**The density and maximum atomic spin moment of crystals of space group P4/mmm**

The following table gathers 17 crystals of space group P4/mmm. For each of them, the density and maximum atomic spin moment were obtained by calculation with PBE in Quantum ESPRESSO.

```json
[
  {"crystal": "MnFe5CoNi", "density (g/cm³)": 8.1, "max. spin moment of an atom (μB)": 2.64},
  {"crystal": "FeCo3", "density (g/cm³)": 8.6, "max. spin moment of an atom (μB)": 2.70},
  {"crystal": "Co2NiIr", "density (g/cm³)": 12.8, "max. spin moment of an atom (μB)": 1.70},
  {"crystal": "SrFe2PbO6", "density (g/cm³)": 7.2, "max. spin moment of an atom (μB)": 2.82},
  {"crystal": "CoRu", "density (g/cm³)": 10.8, "max. spin moment of an atom (μB)": 1.00},
  {"crystal": "Sr2Fe2O5", "density (g/cm³)": 5.3, "max. spin moment of an atom (μB)": 3.11},
  {"crystal": "MnCu3", "density (g/cm³)": 8.1, "max. spin moment of an atom (μB)": 3.41},
  {"crystal": "CoNi9Pt2", "density (g/cm³)": 11.5, "max. spin moment of an atom (μB)": 1.93},
  {"crystal": "Ba2MnHgO4", "density (g/cm³)": 6.3, "max. spin moment of an atom (μB)": 2.37},
  {"crystal": "Sr2FeNiO6", "density (g/cm³)": 5.7, "max. spin moment of an atom (μB)": 2.63},
  {"crystal": "FePt3", "density (g/cm³)": 17.8, "max. spin moment of an atom (μB)": 3.38},
  {"crystal": "CrMoO6", "density (g/cm³)": 3.9, "max. spin moment of an atom (μB)": 0.14},
  {"crystal": "FeNiAu2", "density (g/cm³)": 14.2, "max. spin moment of an atom (μB)": 3.12},
  {"crystal": "Sr2HfRuO6", "density (g/cm³)": 6.9, "max. spin moment of an atom (μB)": 1.09},
  {"crystal": "Ni2PdPt", "density (g/cm³)": 13.0, "max. spin moment of an atom (μB)": 0.83},
  {"crystal": "MnAl", "density (g/cm³)": 5.1, "max. spin moment of an atom (μB)": 2.38},
  {"crystal": "MnFe3", "density (g/cm³)": 8.2, "max. spin moment of an atom (μB)": 2.23}
]
```

The highest density in the table belongs to FePt3 (17.8 g/cm³), the lowest to CrMoO6 (3.9 g/cm³). Between the maximum atomic spin moment and the density no clear relation can be seen in this table.